Crystals with the rock-salt structure compared by lattice parameter a and density

For 10 crystals with the rock-salt structure, the lattice parameter a and density were calculated with PET-OMat-S+D3(BJ), using UPET 0.3.1, and the results are collected in the following table. The column of mean atomic mass is obtained from the formula of each crystal rather than from the calculations.

\begin{tabular}{lrrr}
\hline
crystal & a (Å) & mean atomic mass (u) & density (g/cm³) \\
\hline
KCl & 6.2631 & 37.3 & 2.015 \\
ZnS & 5.0309 & 48.7 & 5.083 \\
RbF & 5.6678 & 52.2 & 3.811 \\
CaSe & 5.8747 & 59.5 & 3.900 \\
MgTe & 5.8799 & 76.0 & 4.963 \\
BaO & 5.5697 & 76.7 & 5.894 \\
CsCl & 6.9773 & 84.2 & 3.292 \\
AgBr & 5.7282 & 93.9 & 6.636 \\
LuN & 4.7133 & 94.5 & 11.988 \\
BaTe & 6.9951 & 132.5 & 5.141 \\
\hline
\end{tabular}

The density is highest for LuN, at 11.988 g/cm³, and lowest for KCl, at 2.015 g/cm³. A higher mean atomic mass is, for the most part, accompanied by a higher density. One departure concerns CsCl and ZnS. With a mean atomic mass of 84.2 u, CsCl exceeds ZnS (48.7 u), while its density, at 3.292 g/cm³, is lower than that of ZnS, at 5.083 g/cm³. It may appear surprising that CsCl is less dense than ZnS while having heavier atoms. The explanation lies in the volume per atom, which is 42.5 Å³ for CsCl and 15.9 Å³ for ZnS. As density is mass over volume per atom, this difference fully accounts for the result. With a mean atomic mass of 93.9 u, AgBr closely matches LuN (94.5 u), but the density of AgBr, 6.636 g/cm³, is clearly distinct from the 11.988 g/cm³ of LuN.